Ionisation energy, electron affinity and band gap of films that contain oxygen

The ionisation energy, electron affinity and band gap given below were computed for 8 films that contain oxygen at the TASK level, with VASP used for all runs. The structures used were not relaxed with the present method but had been relaxed earlier with HSE06.

```
crystal        crystal structure    film  ionisation energy (eV)  electron affinity (eV)  band gap (eV)
MoO2(110)               fluorite   8.7 Å                    3.70                   2.967           0.73
MgNiO3(0001)                 R-3   9.0 Å                    7.68                   5.998           1.68
SnO2(101)                 rutile  10.7 Å                    7.38                   5.388           1.99
ZnMoO4(110)                 P2/c  10.8 Å                    8.39                   5.213           3.17
NbAlO4(010)             P2_12_12   9.9 Å                    6.72                   3.297           3.42
MgGeO3(10-11)                R-3   8.2 Å                    6.00                   1.617           4.38
ScTaO4(110)                 P2/c  11.0 Å                    6.63                   2.181           4.45
GaSiO3(11-20)              P-31m   9.4 Å                    7.70                   2.728           4.97
```

A larger band gap mostly goes together with a smaller electron affinity in this table. Exceptions exist, such as SnO2(101) compared with MoO2(110). The band gap of SnO2(101) (1.99 eV) is larger than that of MoO2(110) (0.73 eV), but its electron affinity (5.388 eV) is larger than 2.967 eV. The smallest band gap is obtained for MoO2(110) (0.73 eV) and the largest band gap for GaSiO3(11-20) (4.97 eV).